**Calculated energy above the bulk and mean nearest-neighbour distance of sheets that contain phosphorus**

The table lists 6 sheets that contain phosphorus with their energy above the bulk and mean nearest-neighbour distance. All values were calculated with r2SCAN+D3(BJ) in GPAW.

| crystal | form | energy above the bulk (J/m²) | mean nearest-neighbour distance (Å) |
|---|---|---|---|
| B4PN3 | 3 layers | 0.309 | 1.51 |
| ZnPS3 | 2 layers | 0.306 | 2.13 |
| ScAgP2S6 | single layer | 0.291 | 2.16 |
| HgPSe3 | single layer | 0.281 | 2.26 |
| Zn2PBr | single layer | 0.301 | 2.35 |
| MoPI | 3 layers | 1.003 | 2.56 |

The energy above the bulk does not follow the mean nearest-neighbour distance in any clear way here. Of all crystals here, MoPI has the largest mean nearest-neighbour distance. Its value is 2.56 Å. The smallest mean nearest-neighbour distance belongs to B4PN3, with 1.51 Å.